For 12 films with (001) faces we have calculated the minimum direct gap, ionisation energy and electron affinity with PW91, using VASP 6.6.1, and the results are collected in the following table. Before these calculations were made, the crystal structures had been relaxed with a different method, PBE.

| crystal | crystal structure | film | minimum direct gap (eV) | ionisation energy (eV) | electron affinity (eV) |
|---|---|---|---|---|---|
| Ba2HfO4(001) | I4/mmm | 20.4 Å | 2.9 | 3.746 | 1.01 |
| Na3HF2(001) | C2/m | 12.7 Å | 3.9 | 4.700 | 0.84 |
| OsS2(001) | Pa-3 | 11.3 Å | 0.4 | 4.981 | 4.60 |
| MgHf2O5(001) | Cmcm | 10.5 Å | 3.8 | 5.496 | 1.96 |
| HfO2(001) | I4_1/amd | 7.9 Å | 3.7 | 5.961 | 2.32 |
| ZrO2(001) | I4_1/amd | 13.5 Å | 3.2 | 5.979 | 2.87 |
| SnS2(001) | Fd-3m | 5.3 Å | 1.3 | 5.988 | 4.82 |
| LuScO3(001) | C2/m | 11.7 Å | 3.9 | 6.122 | 2.18 |
| Al2O3(001) | C2/m | 22.0 Å | 2.8 | 6.620 | 3.80 |
| TiO2(001) | rutile | 5.9 Å | 2.7 | 6.954 | 4.27 |
| GeO2(001) | P4_12_12 | 11.0 Å | 1.9 | 8.145 | 6.28 |
| SiO2(001) | P4_12_12 | 8.9 Å | 3.6 | 8.216 | 4.68 |

Although the electron affinity of OsS2(001), 4.60 eV, is close to that of SiO2(001), 4.68 eV, the minimum direct gap of the two is clearly different: 0.4 eV against 3.6 eV. We can see a general tendency here: where the electron affinity is larger, the minimum direct gap is mostly smaller. HfO2(001) is one case that doesn't fit. Its electron affinity of 2.32 eV is larger than the 1.01 eV of Ba2HfO4(001). Its minimum direct gap of 3.7 eV is larger than the 2.9 eV of Ba2HfO4(001). Averaging over the 9 crystals that contain oxygen, we obtain a minimum direct gap of 3.2 eV, whereas the rest of the table gives 1.9 eV.